# Crystals that contain magnesium: mean nearest-neighbour distance and band gap

The rows hold 21 crystals that contain magnesium. Their mean nearest-neighbour distance and band gap are calculated values, obtained with PBE in the unnamed plane-wave code. Unlike the other values, mean atomic mass is taken directly from the formula.

| crystal | structure | mean atomic mass (u) | mean nearest-neighbour distance (Å) | band gap (eV) |
|---|---|---|---|---|
| LaMg2 | I4_1/amd | 63 | 3.282 | 0.00 |
| TmMg | CsCl type | 97 | 3.346 | 0.00 |
| Mg4SiSn3P8 | P3m1 | 46 | 2.419 | 0.00 |
| Sr2MgReO6 | Fm-3m | 48 | 2.115 | 0.00 |
| Mg6Zn2GaN | P4/mmm | 36 | 2.435 | 0.00 |
| Li2MgSn | P4/mmm | 39 | 2.945 | 0.00 |
| MgCd2HgTe4 | Amm2 | 120 | 2.847 | 0.35 |
| MgCd3HgTe5 | Imm2 | 120 | 2.853 | 0.51 |
| MgSnPb4Te6 | P-3m1 | 145 | 3.198 | 0.63 |
| MgZn2PbTe4 | P-4m2 | 109 | 2.775 | 0.82 |
| MgSn5O6 | P3m1 | 59 | 2.161 | 0.85 |
| Mg2Cd4Se5S | P3m1 | 77 | 2.617 | 0.96 |
| NaLiMgMn3O8 | R3m | 25 | 1.937 | 1.12 |
| MgZn3O4 | Pm | 36 | 1.993 | 1.27 |
| MgZn2O3 | P2/m | 34 | 2.144 | 1.28 |
| MgZn2O3 | Pmm2 | 34 | 1.992 | 1.31 |
| MgZnO2 | P4/mmm | 30 | 2.144 | 1.47 |
| MgZn2O3 | Cmc2_1 | 34 | 1.992 | 1.52 |
| MgGe2O5 | Cmcm | 31 | 1.886 | 2.15 |
| MgZnGe2O6 | R3 | 33 | 1.922 | 2.75 |
| Mg2Al3InO8 | Cm | 27 | 1.925 | 2.90 |

- The largest mean nearest-neighbour distance belongs to TmMg (3.346 Å), and the smallest mean nearest-neighbour distance to MgGe2O5 (1.886 Å).
- Sort the rows by mean atomic mass, and the mean nearest-neighbour distance mostly rises along with it.
- MgCd2HgTe4 breaks the tendency. With 120 u, its mean atomic mass is higher than the 63 u of LaMg2. Its mean nearest-neighbour distance of 2.847 Å is smaller than the 3.282 Å of LaMg2.